Transverse speed of sound and lattice parameter b across a set of crystals of space group P1 that contain selenium

Listed below are transverse speed of sound and lattice parameter b of 8 crystals of space group P1 that contain selenium. Every value was calculated with PET-OMAD-S using UPET 0.3.1.

```
crystal	transverse speed of sound (km/s)	b (Å)
LiZnPTeSe3	1.578	6.38
LiZnPTe3Se	1.415	6.51
Cu2HgPbSeS3	1.564	6.91
CdPb3Te2SeS	1.582	7.49
Ga2CuAgSe4	1.833	6.97
Zn2Cd3TeSeS3	1.997	8.20
Zn4Cd6TeSe3S6	2.007	8.15
Zn4Cd6Te3SeS6	1.988	8.28
```

With 8.28 Å, Zn4Cd6Te3SeS6 has the largest lattice parameter b in the table, while LiZnPTeSe3 has the smallest, 6.38 Å. As a rule, a higher transverse speed of sound goes with a larger lattice parameter b in this table. Against the trend, the lattice parameter b of Zn4Cd6TeSe3S6 (8.15 Å) is smaller than that of Zn4Cd6Te3SeS6 (8.28 Å), even though the transverse speed of sound of Zn4Cd6TeSe3S6 is higher, 2.007 km/s against 1.988 km/s.